For 9 crystals of space group Cmcm that contain silicon, the table gives the mean nearest-neighbour distances as calculated with r2SCAN in the unnamed plane-wave code. The column of mean atomic mass is derived from the formula rather than calculated.

```
crystal    mean atomic mass (u)  mean nearest-neighbour distance (Å)
LaSi                      83.50                                2.833
CaSi                      34.08                                2.764
ZrSi                      59.65                                2.591
TaSi2                     79.04                                2.514
Hf3Co2Si3                 92.20                                2.433
Ti3Co2Si3                 43.22                                2.353
VCo2SiGe                  53.90                                2.328
Au2SiP2                   96.79                                2.292
MgSiO3                    20.08                                1.844
```

At the extremes of mean nearest-neighbour distance stand LaSi with 2.833 Å and MgSiO3 with 1.844 Å. In this table, the mean atomic mass and the mean nearest-neighbour distance show no clear connection.